Density and mean nearest-neighbour distance of crystals of space group R-3m that contain copper

Using Quantum ESPRESSO with PBE, density and mean nearest-neighbour distance were calculated for 9 crystals of space group R-3m that contain copper. The table gives the results. Unlike the other columns, the mean atomic mass needs no calculation, only the formula.

```
crystal,density (g/cm³),mean atomic mass (u),mean nearest-neighbour distance (Å)
ScCuF4,4.2,30.7,2.1463
Mg2ZnCu3,5.7,50.8,2.6363
NiCu3,8.9,62.3,2.5231
Li7Cu2N3,2.8,18.1,1.9871
NiCu,9.0,61.1,2.5100
TiCu,6.4,55.7,2.7130
TaCu,13.0,122.2,2.7971
ZrCuN2,6.8,45.7,2.2250
Cu3Pt2,14.2,116.2,2.5859
```

Of all entries, TaCu has the largest mean nearest-neighbour distance (2.7971 Å) and Li7Cu2N3 the smallest (1.9871 Å). Broadly, where the mean atomic mass is higher, the mean nearest-neighbour distance is larger too. Compare NiCu3 with Mg2ZnCu3. The mean atomic mass of NiCu3 is 62.3 u, that of Mg2ZnCu3 50.8 u, and yet the mean nearest-neighbour distance of NiCu3 (2.5231 Å) is smaller than that of Mg2ZnCu3 (2.6363 Å).